Values of work function, surface energy and density of states near the Fermi level for a set of films that contain tellurium

All values in the table come from r2SCAN calculations in VASP, and they cover the work function, surface energy and density of states near the Fermi level of 13 films that contain tellurium.

```
crystal          crystal structure    film  work function (eV)  surface energy (J/m²)  DOS within 0.2 eV of the Fermi level (states/eV per atom)
Cd4TeS3(11-20)                R-3m   5.8 Å                 5.0                  0.705                                                       0.35
PdTe(10-10)              NiAs type  14.4 Å                 4.9                  0.457                                                       0.46
Cu2SnTe3(100)                 Imm2   6.5 Å                 4.9                  0.369                                                       0.38
ReTe2(001)                    Pa-3  13.1 Å                 4.7                  0.628                                                       0.51
GaSnTe2(110)                P4/mmm   9.1 Å                 4.7                  0.195                                                       0.36
AuPd2Te6(11-20)              P-31m  14.2 Å                 4.6                  0.267                                                       0.33
RhTe2(001)                    Pa-3  12.9 Å                 4.6                  0.442                                                       0.47
GaIn2Te3(100)                 C2/m  19.2 Å                 4.4                  0.233                                                       0.38
ThSbTe(100)                 P4/nmm  10.9 Å                 4.1                  0.788                                                       0.43
Sc5GeTe4(100)                 I4/m  18.2 Å                 3.2                  0.799                                                       0.55
La4InTe3(100)               I4/mmm   6.4 Å                 3.2                  0.527                                                       0.52
BaMo3Te3(0001)              P6_3/m   6.8 Å                 3.1                  0.794                                                       0.95
La2BiTe(110)              I4_1/amd   9.2 Å                 3.1                  0.860                                                       0.59
```

Looking at density of states near the Fermi level, BaMo3Te3(0001) comes out highest at 0.95 states/eV per atom and AuPd2Te6(11-20) lowest at 0.33 states/eV per atom. Broadly speaking, a crystal with a larger work function has a lower density of states near the Fermi level, but the pattern is not strict. PdTe(10-10) doesn't follow this. Its work function is larger than that of AuPd2Te6(11-20) (4.9 eV against 4.6 eV), yet its density of states near the Fermi level, 0.46 states/eV per atom, is higher than the 0.33 states/eV per atom of AuPd2Te6(11-20). The same goes for ReTe2(001) compared with GaIn2Te3(100). Its work function is larger, 4.7 eV versus 4.4 eV, but its density of states near the Fermi level, at 0.51 states/eV per atom, is higher than the 0.38 states/eV per atom of GaIn2Te3(100).